# Computed lattice parameter c and band gap of crystals of space group Pnnm

The table lists the lattice parameter c and band gap of 6 crystals of space group Pnnm, calculated with optB88-vdW in SIESTA. Unlike the other columns, the mean atomic mass follows directly from the formula.

<table>
<tr><th>crystal</th><th>c (Å)</th><th>mean atomic mass (u)</th><th>band gap (eV)</th></tr>
<tr><td>Pt2B</td><td>3.290</td><td>134</td><td>0.000</td></tr>
<tr><td>OsSb2</td><td>3.296</td><td>145</td><td>0.379</td></tr>
<tr><td>Rh2B</td><td>3.166</td><td>72</td><td>0.000</td></tr>
<tr><td>LaAuO2</td><td>3.849</td><td>92</td><td>2.383</td></tr>
<tr><td>Ag2B</td><td>3.707</td><td>76</td><td>0.000</td></tr>
<tr><td>CaCl2</td><td>4.162</td><td>37</td><td>5.363</td></tr>
</table>

Of the crystals, 3 contain boron. Their mean band gap is 0.000 eV, compared with 2.708 eV for the rest. The table shows a tendency for the band gap to increase with the lattice parameter c. Ag2B and OsSb2 go against this tendency: Ag2B has the larger lattice parameter c (3.707 Å against 3.296 Å), yet its band gap is smaller (0.000 eV against 0.379 eV).